Table of density and volume per atom for crystals that contain lanthanum

This table holds calculated density and volume per atom for 12 crystals that contain lanthanum. I ran the calculations in UPET 0.3.1 at the PET-OMAD-S level. No calculation was needed for the mean atomic mass, since the formula fixes it.

```
crystal                     density (g/cm³)  volume per atom (Å³)  mean atomic mass (u)
LaGaSe3 (cubic perovskite)              6.1                24.401                  89.1
LaGaSe3 (R-3c)                          6.1                24.097                  89.1
La3Lu4ScS12 (Pm)                        5.6                22.904                  77.3
La2SO2 (P-3m1)                          5.8                19.608                  68.4
LaFeGe3 (I4mm)                          7.5                18.235                  82.5
LaAl2B (P6_222)                         4.7                18.174                  50.9
LaOF (P4/nmm)                           5.8                16.615                  58.0
LaNi2Si3 (P6/mmm)                       6.4                14.633                  56.8
LaYTa2O8 (P2)                           7.6                13.133                  59.8
La3Ti2N3O4 (I-4m2)                      6.5                13.117                  51.5
KLaTi2O6 (P4/mmm)                       5.2                11.882                  37.0
LaAlO3 (cubic perovskite)               6.5                10.921                  42.8
```

No crystal here has a volume per atom above that of LaGaSe3 (cubic perovskite) (24.401 Å³) or below that of LaAlO3 (10.921 Å³). Crystals with a higher mean atomic mass mostly have a larger volume per atom as well. The tendency does not hold for LaYTa2O8 and LaAl2B. The mean atomic mass of LaYTa2O8 is higher (59.8 u against 50.9 u), but its volume per atom (13.133 Å³) is smaller than that of LaAl2B (18.174 Å³). The 6 crystals that contain oxygen have a mean volume per atom of 14.213 Å³, the others one of 20.407 Å³.